**Crystals that contain calcium: calculated minimum optical phonon frequency and mean nearest-neighbour distance**

The minimum optical phonon frequency and mean nearest-neighbour distance given below for 17 crystals that contain calcium come from calculations with SevenNet-l3i5 in SevenNet.

```
crystal      structure  min. optical phonon at Γ (cm⁻¹)  mean nearest-neighbour distance (Å)
SrCaSn2Se6      P4/mmm                          -125.29                                 2.83
CaZr2SnS6       P4/mmm                          -142.53                                 2.69
CaAu2Si2        I4/mmm                            41.77                                 2.62
Ca3MgO4         P4/mmm                           -90.36                                 2.26
Ca2Au3Sb3O8        R32                          -223.65                                 2.22
SrCaTa2O6         Imm2                            39.27                                 2.13
CaHf2PbO6         Pmm2                            33.31                                 2.13
CaGaC           P4/nmm                            77.11                                 2.12
Ca2ZrSnO6         Amm2                          -154.85                                 2.12
BaCaFe2O6       P4/mmm                           -70.62                                 2.11
Ca2ZrTiO6       P4/mcc                          -230.39                                 2.09
CaAsO3           Fm-3m                          -222.34                                 2.06
CaZrCuO4          I4mm                           -53.78                                 2.06
CaSc2ZrO6          R32                          -228.75                                 2.05
CaSc2HfO6          R32                          -214.01                                 2.04
CaTeO4          I4_1/a                            71.80                                 1.96
CaZrAl2O6          R32                          -186.20                                 1.95
```

At one end of the range sits CaGaC, whose minimum optical phonon frequency is 77.11 cm⁻¹, and at the other end sits Ca2ZrTiO6, with -230.39 cm⁻¹. The mean nearest-neighbour distance does not follow the minimum optical phonon frequency in any evident way here. Taken as a group, the 6 crystals that contain zirconium average -166.08 cm⁻¹ in minimum optical phonon frequency, against -62.09 cm⁻¹ for all other entries. For reading the phonon table, a negative frequency is the usual way of writing an imaginary one, and it tells us that the structure is not stable in the form considered here.